This table covers 14 crystals of space group P-4m2. Its columns give the mean nearest-neighbour distance, formation energy, minimum optical phonon frequency and band gap. The numbers come from PBEsol calculations run in GPAW 26.7.0.

| crystal | mean nearest-neighbour distance (Å) | formation energy (eV/atom) | min. optical phonon at Γ (cm⁻¹) | band gap (eV) |
|---|---|---|---|---|
| GePbC2 | 2.0770 | 0.9897 | 133.90 | 0.5 |
| ScZnAlC2 | 2.1970 | 0.3445 | 84.67 | 0.5 |
| Pt2NCl | 2.1209 | 0.2984 | 100.87 | 0.0 |
| B2SbAs | 2.1373 | 0.2165 | 153.45 | 0.7 |
| AlBiSb2 | 2.7629 | 0.1629 | 32.44 | 0.0 |
| AlTlSb2 | 2.7255 | 0.0334 | 34.97 | 0.0 |
| GaTlSb2 | 2.7185 | 0.0291 | 30.04 | 0.0 |
| NaIn3P2Te2 | 2.6723 | −0.3421 | 20.04 | 0.3 |
| KIn3P2Te2 | 2.7134 | −0.3560 | 10.41 | 0.2 |
| LiIn3P2Te2 | 2.6123 | −0.3797 | 33.02 | 0.7 |
| Mg4Te3Se | 2.7127 | −0.9066 | 42.14 | 2.1 |
| TaVO4 | 1.9907 | −2.4851 | −103.31 | 0.0 |
| NbAlO4 | 1.8974 | −2.7248 | 29.28 | 2.2 |
| ScNbO4 | 2.0006 | −3.0569 | −146.63 | 1.8 |

Now compare the formation energy with the minimum optical phonon frequency. Crystals with a higher formation energy mostly have a higher minimum optical phonon frequency as well. This is a tendency, not a strict rule. The trend has exceptions, and GaTlSb2 and Mg4Te3Se are one example. GaTlSb2 has a higher formation energy than Mg4Te3Se (0.0291 eV/atom versus −0.9066 eV/atom). Still, the minimum optical phonon frequency of GaTlSb2 is lower (30.04 cm⁻¹ versus 42.14 cm⁻¹).

Consider LiIn3P2Te2 33.02 cm⁻¹, NaIn3P2Te2 20.04 cm⁻¹, KIn3P2Te2 10.41 cm⁻¹. From one crystal to the next, one element is replaced by the next heavier one in its group. Each time, the minimum optical phonon frequency decreases. Let us start with the minimum optical phonon frequency. B2SbAs has the highest minimum optical phonon frequency in the table, at 153.45 cm⁻¹. ScNbO4 has the lowest, at −146.63 cm⁻¹. Let us compare averages. The 3 crystals that contain oxygen have a mean minimum optical phonon frequency of −73.55 cm⁻¹. The rest have a mean minimum optical phonon frequency of 61.45 cm⁻¹. Check the table for negative phonon frequencies first. A negative number marks an imaginary frequency. If the table has one, the structure is not stable as it stands.